Here are 7 crystals that contain silicon, and for each one we've got the formation energy, mean nearest-neighbour distance and density of states near the Fermi level, computed with rev-vdW-DF2 using VASP.

| crystal | structure | formation energy (eV/atom) | mean nearest-neighbour distance (Å) | DOS within 0.2 eV of the Fermi level (states/eV per atom) |
|---|---|---|---|---|
| TiSiP2I2 | Pm | -0.43 | 2.47 | 0.310 |
| Co2PtSi6 | P-3m1 | -0.44 | 2.31 | 0.258 |
| ZrSi4Ge4C | R3m | 0.26 | 2.27 | 0.470 |
| Zr2Si3Sn2C3 | R3m | 0.18 | 2.19 | 0.416 |
| V2Si3Sn2C3 | P3m1 | 0.47 | 2.09 | 0.712 |
| Si4Ge2SnC3 | Imm2 | 0.23 | 2.04 | 0.173 |
| HfSiC2 | Pmm2 | 0.39 | 1.84 | 0.372 |

Crystals with a larger mean nearest-neighbour distance mostly have a lower formation energy. One exception is TiSiP2I2 against Co2PtSi6: TiSiP2I2 has the larger mean nearest-neighbour distance (2.47 Å versus 2.31 Å), but its formation energy is higher, -0.43 eV/atom versus -0.44 eV/atom.